This table gives the band gaps of 12 crystals that contain caesium. The figures were calculated, using HSE06@PBE within GPAW. The geometries used here come from an earlier relaxation with PBE. The mean atomic mass in the table is not a calculated result. It follows directly from the chemical formula.

| crystal | structure | band gap (eV) | mean atomic mass (u) |
|---|---|---|---|
| Cs2NaYF6 | Fm-3m | 9.0 | 49.17 |
| CsHSO4 | P2_1/c | 7.2 | 32.85 |
| Cs2NaBiF6 | Fm-3m | 6.5 | 61.18 |
| Cs3RbCl4 | I4/mmm | 6.2 | 78.25 |
| Cs3Na2Cl5 | P4/mmm | 5.6 | 62.20 |
| CsKBr2 | R-3m | 5.3 | 82.95 |
| CsLiBr2 | P4/nmm | 5.2 | 74.91 |
| CsBiF6 | R-3 | 5.1 | 56.98 |
| CsNbO3 | P4mm | 3.5 | 54.76 |
| CsAlTeSe | Fmmm | 2.9 | 91.62 |
| Cs2HgPdI6 | I4/mmm | 1.6 | 133.42 |
| Cs2SnPbI6 | P4/mmm | 1.3 | 135.31 |

Of the crystals listed, Cs2NaYF6 has the largest band gap (9.0 eV) and Cs2SnPbI6 the smallest (1.3 eV). The mean atomic mass and the band gap tend to move in opposite directions: a higher mean atomic mass mostly goes with a smaller band gap. One case running against this is Cs3RbCl4, whose mean atomic mass (78.25 u) exceeds that of CsNbO3 (54.76 u) while its band gap (6.2 eV) is larger than that of CsNbO3 (3.5 eV). The mean band gap is 7.0 eV among the 3 crystals that contain sodium and 4.3 eV among those that do not.